**Calculated density and volume per atom of crystals of four elements**

We calculated the density and volume per atom of 10 crystals of four elements. The method was PET-OMAD-S. The calculations ran in UPET.

| crystal | density (g/cm³) | volume per atom (Å³) |
|---|---|---|
| SnPbTeS (P4/mmm) | 7.0 | 28.781 |
| Zr2VCN2 (P3m1) | 7.0 | 10.861 |
| YSc2Al2N5 (R-3m) | 4.7 | 10.604 |
| TiTaVC2 (R3m) | 8.9 | 11.358 |
| Ba2Cu2AsP (P-6m2) | 6.0 | 23.468 |
| WSiGe2O8 (Cmm2) | 6.9 | 9.721 |
| NaLiAs2Se4 (Cm) | 4.6 | 22.422 |
| SrAl2InSb (P3m1) | 4.6 | 27.401 |
| ZnAg2SnS4 (I-4) | 4.9 | 22.284 |
| GaIn3Sb3As (Amm2) | 5.6 | 31.540 |

Compare the volume per atom with the density. No clear pattern appears. To get the density, divide the mean atomic mass by the volume per atom. Take the mass in u and the volume in Å³. The factor 1.6605 then converts the result to g/cm³. No crystal in the table has a volume per atom above that of GaIn3Sb3As, which is 31.540 Å³. No crystal has one below that of WSiGe2O8, which is 9.721 Å³.